# Minimum direct gaps of crystals that contain oxygen

This table holds the calculated minimum direct gaps of 12 crystals that contain oxygen. The calculations were done in the unnamed plane-wave code at the r2SCAN level. The crystal structures had been relaxed with PBE+D3(BJ) before these calculations. The mean atomic mass is taken from the formula of each crystal rather than from the calculations.

| crystal | structure | mean atomic mass (u) | minimum direct gap (eV) |
|---|---|---|---|
| AgBiO2 | P4mm | 87.21 | 0.8 |
| CdSnO2 | P4mm | 65.78 | 1.3 |
| CdSnO2 | P4/nmm | 65.78 | 1.5 |
| ZnSnO2 | P4/nmm | 54.02 | 1.7 |
| LiBiO2 | P4mm | 61.98 | 2.0 |
| LiBiSO | P4/nmm | 65.99 | 2.0 |
| V2O5 | P2_1/m | 25.98 | 2.1 |
| ZnSnO2 | P4mm | 54.02 | 2.1 |
| MgSnO2 | P4mm | 43.75 | 2.4 |
| Ga4GeO8 | C2/m | 36.89 | 2.8 |
| ZrHfSi2O8 | C2/m | 37.82 | 3.2 |
| LiLaSO | P4/nmm | 48.48 | 3.7 |

Of all crystals here, AgBiO2 comes out with the smallest minimum direct gap, 0.8 eV. At the other end is LiLaSO, with 3.7 eV. Crystals with a larger minimum direct gap mostly have a lower mean atomic mass. LiLaSO and V2O5 go against this tendency. With a minimum direct gap of 3.7 eV, LiLaSO is above V2O5 (2.1 eV), while the mean atomic mass of LiLaSO, 48.48 u, is higher than that of V2O5, 25.98 u.